## Crystals that contain scandium: computed bulk modulus and elastic constant C11

Using UPET with PET-OMAD-S, the bulk modulus and elastic constant C11 were calculated for 12 crystals that contain scandium, and the table below gives the values. No calculation is needed for the mean atomic mass, which is given by the formula.

| crystal | structure | bulk modulus (GPa) | C11 (GPa) | mean atomic mass (u) |
|---|---|---|---|---|
| ScS | NiAs type | 97.2 | 142.73 | 39 |
| BaScAg2Sb4 | P4mm | 54.9 | 80.78 | 111 |
| La2Sc2SiSn | I4mm | 61.1 | 134.28 | 86 |
| Sc3AlPb | Pm-3m | 50.7 | 149.29 | 74 |
| ScAlIn2N4 | R-3m | 199.5 | 355.51 | 45 |
| ScAl2GaN4 | P-42m | 175.7 | 239.54 | 28 |
| ScNbB4 | P6/mmm | 214.8 | 531.19 | 30 |
| Y3Sc2InN6 | P3m1 | 175.4 | 337.52 | 46 |
| ScAl2GaN4 | P3m1 | 175.2 | 297.36 | 28 |
| CaSc2Ge2 | P4mm | 37.9 | 82.98 | 55 |
| Sc4In3N7 | R3m | 188.4 | 369.99 | 44 |
| ScZnAlPd | F-43m | 112.5 | 133.15 | 61 |

In most cases, a crystal with a higher elastic constant C11 also has a higher bulk modulus. Against this trend, Sc3AlPb has a higher elastic constant C11 than ScZnAlPd (149.29 GPa and 133.15 GPa), but a bulk modulus that is lower, 50.7 GPa as opposed to 112.5 GPa.